For 13 crystals that contain germanium, the volume per atom and density were calculated with PBEsol using GPAW, and the results are collected in the table below. Unlike the other columns, the mean atomic mass requires no calculation, as it is fixed by the formula.

| crystal | volume per atom (Å³) | mean atomic mass (u) | density (g/cm³) |
|---|---|---|---|
| ZrGe3O8 (P2/c) | 11.467 | 36.43 | 5.3 |
| Ge7Pb (P3m1) | 24.912 | 89.45 | 6.0 |
| ZrTi9Ge6 (Amm2) | 16.004 | 59.86 | 6.2 |
| SiGeO4 (P321) | 16.876 | 27.45 | 2.7 |
| Mo4SiGe7 (Pm) | 15.279 | 76.69 | 8.3 |
| Pd2SiGe (Pmma) | 14.696 | 78.39 | 8.9 |
| MgGeO3 (Cmcm) | 9.209 | 28.99 | 5.2 |
| Pd2SiGe (P2_1/m) | 15.234 | 78.39 | 8.5 |
| Si5Ge3 (Pmm2) | 21.103 | 44.79 | 3.5 |
| Hf3Co2Ge3 (Cmcm) | 15.636 | 108.90 | 11.6 |
| GeSn (Pmna) | 28.404 | 95.67 | 5.6 |
| TiZn2GeO6 (R3) | 9.881 | 34.73 | 5.8 |
| Pt4GePb (P-6m2) | 16.576 | 176.69 | 17.7 |

The mean atomic mass and the density broadly move together: crystals with a higher mean atomic mass mostly show a higher density. GeSn and Mo4SiGe7 go against this tendency. GeSn has the higher mean atomic mass (95.67 u against 76.69 u), yet its density is lower (5.6 g/cm³ against 8.3 g/cm³). Density is the mean atomic mass divided by the volume per atom, so GeSn can be less dense than Mo4SiGe7 despite its heavier atoms. Each atom of GeSn occupies 28.404 Å³, compared with 15.279 Å³ for Mo4SiGe7. Si5Ge3 and TiZn2GeO6 provide a further counter-example. The mean atomic mass is higher for Si5Ge3 than for TiZn2GeO6, at 44.79 u and 34.73 u respectively, whereas the density of Si5Ge3 (3.5 g/cm³) is lower than that of TiZn2GeO6 (5.8 g/cm³). Si5Ge3 has the heavier atoms, yet TiZn2GeO6 is the denser crystal. This comes from the larger volume per atom of Si5Ge3, 21.103 Å³ against 9.881 Å³. Of the crystals listed, Pt4GePb has the highest density (17.7 g/cm³) and SiGeO4 the lowest (2.7 g/cm³). The 4 crystals that contain oxygen have a mean density of 4.8 g/cm³, compared with 8.5 g/cm³ for the rest.